Below are calculated values for 9 crystals with the cubic perovskite structure that contain oxygen. The table gives the density and lattice parameter a, computed with CHGNet 0.3.0 in the chgnet package. The mean atomic mass is not a result of the calculations. It follows from the formula.

```
crystal  density (g/cm³)  a (Å)  mean atomic mass (u)
BaPbO3               7.8   4.37                    79
PbTiO3               8.0   3.98                    61
BaRuO3               7.1   4.06                    57
MgTaO3               6.5   4.01                    51
MgHfO3               6.2   4.07                    50
EuTiO3               6.7   3.94                    50
SrRuO3               6.2   3.98                    47
CaRuO3               5.2   3.93                    38
YTiO3                5.2   3.89                    37
```

BaPbO3 has the largest lattice parameter a in the table, 4.37 Å. YTiO3 has the smallest, 3.89 Å. In general, a larger lattice parameter a goes with a higher mean atomic mass. An exception to the trend: MgHfO3 has a larger lattice parameter a than PbTiO3 (4.07 Å against 3.98 Å), but a lower mean atomic mass (50 u against 61 u). Down the group, the lattice parameter a rises without a break: CaRuO3 3.93 Å, SrRuO3 3.98 Å, BaRuO3 4.06 Å.